The table below lists the band gap, surface energy and mean nearest-neighbour distance of 9 films with (101) faces, all calculated with r2SCAN+rVV10 in the unnamed code.

```
crystal        crystal structure    film  band gap (eV)  surface energy (J/m²)  mean nearest-neighbour distance (Å)
ZrSiO4(101)               I4_1/a  12.9 Å           4.09                   1.98                                 1.72
HfGeO4(101)               I4_1/a   4.4 Å           4.11                   1.53                                 1.79
YVO4(101)                 I4_1/a  13.7 Å           3.33                   1.31                                 1.80
Ba3Sc2O6(101)             I4/mmm   8.1 Å           3.17                   0.95                                 2.19
Ba3Lu2O6(101)             I4/mmm  12.6 Å           2.99                   0.91                                 2.25
NiRuSi4(101)              P4/mmm   9.5 Å           0.00                   1.53                                 2.32
Nb2Ni(101)                I4/mcm  11.4 Å           0.00                   2.94                                 2.52
CoSn2(101)                I4/mcm  10.2 Å           0.00                   1.02                                 2.60
NiIrSn4(101)              P4/mmm  10.9 Å           0.00                   0.92                                 2.68
```

The mean band gap is 3.54 eV among the 5 crystals that contain oxygen, compared with 0.00 eV among the rest. If you sort the crystals by mean nearest-neighbour distance, the band gap generally falls as you go, if not at every single step. Not all crystals follow this pattern. The mean nearest-neighbour distance is larger for HfGeO4(101) (1.79 Å) than for ZrSiO4(101) (1.72 Å), whereas the band gap of HfGeO4(101) (4.11 eV) is larger than that of ZrSiO4(101) (4.09 eV).